For 9 crystals of space group P3m1, the effective electron mass, effective hole mass and volume per atom were calculated with r2SCAN in VASP 6.6.1. The results are listed in the table below. Unlike the calculated properties, the mean atomic mass requires nothing beyond the formula.

| crystal | electron mass (mₑ) | mean atomic mass (u) | hole mass (mₑ) | volume per atom (Å³) |
|---|---|---|---|---|
| ZnPb3Se2S2 | 0.5 | 113.6 | 0.6 | 31.8 |
| ZnTe | 0.1 | 96.5 | 0.2 | 28.6 |
| ZnBePbSe3 | 0.6 | 86.4 | 0.4 | 24.9 |
| SnC | 0.1 | 65.4 | 0.2 | 16.8 |
| GdInO3 | 0.3 | 64.0 | 1.0 | 13.3 |
| Al5GaAs6 | 0.3 | 54.5 | 0.2 | 22.9 |
| ZrHfTiO6 | 2.1 | 46.0 | 0.7 | 10.3 |
| CaGaSiH | 0.3 | 34.7 | 0.4 | 17.1 |
| TiSi3C4 | 0.9 | 22.5 | 0.7 | 11.0 |

There is a general tendency for the effective electron mass to be larger where the effective hole mass is larger. The tendency does not hold for GdInO3 and ZnBePbSe3. The effective hole mass of GdInO3, 1.0 mₑ, is larger than that of ZnBePbSe3, 0.4 mₑ, but its effective electron mass, 0.3 mₑ, is smaller than the 0.6 mₑ of ZnBePbSe3.